### Computed minimum direct gap, volume per atom and effective electron mass: crystals that contain lithium

For this exercise we took 10 crystals that contain lithium and calculated their minimum direct gap, volume per atom and effective electron mass with LDA, using VASP. The results are in the table.

```
crystal            minimum direct gap (eV)  volume per atom (Å³)  electron mass (mₑ)
Li2O (Pn-3m)                         3.355                11.315                 0.6
Li2TaSbO6 (C2/m)                     3.345                11.449                 0.6
Li5CuCl6 (C2/m)                      2.924                15.291                 0.5
Li2InCl5 (I4/m)                      2.776                20.541                 0.9
Li2GeS3 (Cc)                         2.536                19.141                 1.0
RbLiTa2O6 (Pmm2)                     2.191                12.502                 0.5
Na2Li2TeSe (P4mm)                    2.020                21.014                 0.3
Li2TiMoO6 (R-3)                      1.889                 9.623                 0.5
Li2NbVO6 (R-3)                       1.490                 9.533                 0.6
Na3LiS4 (P-3m1)                      1.226                19.144                 0.6
```

In this set of crystals, the volume per atom told us little about the minimum direct gap. We saw no clear pattern between them.